Calculated effective electron mass, effective hole mass and minimum direct gap of crystals of three elements

The table lists the effective electron mass, effective hole mass and minimum direct gap of 11 crystals of three elements, as calculated with AM05 in Quantum ESPRESSO 7.5. All crystal structures had first been relaxed with PBEsol before the values were calculated. The column of mean atomic masses is taken from the formulas and does not stem from the calculations.

| crystal | structure | electron mass (mₑ) | hole mass (mₑ) | minimum direct gap (eV) | mean atomic mass (u) |
|---|---|---|---|---|---|
| Cd3Se2S | I-4m2 | 0.070 | 0.196 | 0.7 | 87.9 |
| MgCd4Te5 | R3m | 0.082 | 0.203 | 0.9 | 111.2 |
| BeCd4Te5 | R3m | 0.089 | 0.200 | 1.0 | 109.7 |
| Al2GaSb3 | Imm2 | 0.153 | 0.124 | 0.9 | 81.5 |
| Mg4TeS3 | P3m1 | 0.250 | 0.472 | 1.4 | 40.1 |
| Na2CuBr3 | P-3m1 | 0.276 | 1.917 | 1.4 | 58.2 |
| NaLi5As2 | P3m1 | 0.330 | 0.441 | 1.2 | 25.9 |
| NaLaO2 | R-3m | 0.447 | 1.253 | 4.4 | 48.5 |
| LiH2N | I-4 | 0.557 | 3.961 | 3.6 | 5.7 |
| Hf2GeO6 | C2 | 0.591 | 4.232 | 4.4 | 58.4 |
| NaScO2 | R-3m | 1.115 | 0.971 | 4.7 | 25.0 |

- The minimum direct gap ranges from 0.7 eV for Cd3Se2S to 4.7 eV for NaScO2.
- Crystals with a larger effective electron mass tend to have a larger minimum direct gap as well.
- Against this trend, the minimum direct gap of NaLi5As2 (1.2 eV) is smaller than that of Mg4TeS3 (1.4 eV), even though the effective electron mass of NaLi5As2 (0.330 mₑ) is larger than that of Mg4TeS3 (0.250 mₑ).
- The mean minimum direct gap amounts to 4.5 eV among the 3 crystals that contain oxygen and to 1.4 eV among the rest.